# Worked example: mean nearest-neighbour distance, density of states near the Fermi level and Fermi velocity of crystals that contain aluminium

The following table contains calculated values of mean nearest-neighbour distance, density of states near the Fermi level and Fermi velocity for 12 crystals that contain aluminium. The calculations were carried out in VASP with r2SCAN.

| crystal | structure | mean nearest-neighbour distance (Å) | DOS within 0.2 eV of the Fermi level (states/eV per atom) | mean Fermi velocity (×10⁵ m/s) |
|---|---|---|---|---|
| Al3In | Cu3Au type | 2.96 | 0.392 | 13.225 |
| TiTaAl2 | I4/mmm | 2.82 | 0.544 | 4.721 |
| SrAlGe | P-6m2 | 2.80 | 0.388 | 6.180 |
| AlTlAs2 | P4/mmm | 2.79 | 0.384 | 8.351 |
| AlW | WC type | 2.76 | 0.556 | 6.708 |
| AlMo | Cmme | 2.67 | 0.611 | 4.971 |
| Al2RhRu | Heusler | 2.58 | 0.255 | 9.009 |
| NbAlNi2 | Heusler | 2.57 | 0.590 | 3.418 |
| AlFe3 | Cu3Au type | 2.57 | 0.387 | 3.645 |
| MnAlCu2 | Heusler | 2.56 | 0.311 | 8.399 |
| VAl2 | P6/mmm | 2.56 | 0.907 | 2.425 |
| Al2Ru | P-3m1 | 2.54 | 0.516 | 5.846 |

As a rule, crystals with a higher Fermi velocity are seen to have a lower density of states near the Fermi level, although there are exceptions. Not all crystals follow the trend, as AlW and AlFe3 show. The Fermi velocity is higher for AlW (6.708 ×10⁵ m/s versus 3.645 ×10⁵ m/s), but the density of states near the Fermi level of AlW, 0.556 states/eV per atom, is higher than that of AlFe3, 0.387 states/eV per atom. Of all crystals in the table, VAl2 has the highest density of states near the Fermi level, 0.907 states/eV per atom, while Al2RhRu has the lowest density of states near the Fermi level, 0.255 states/eV per atom.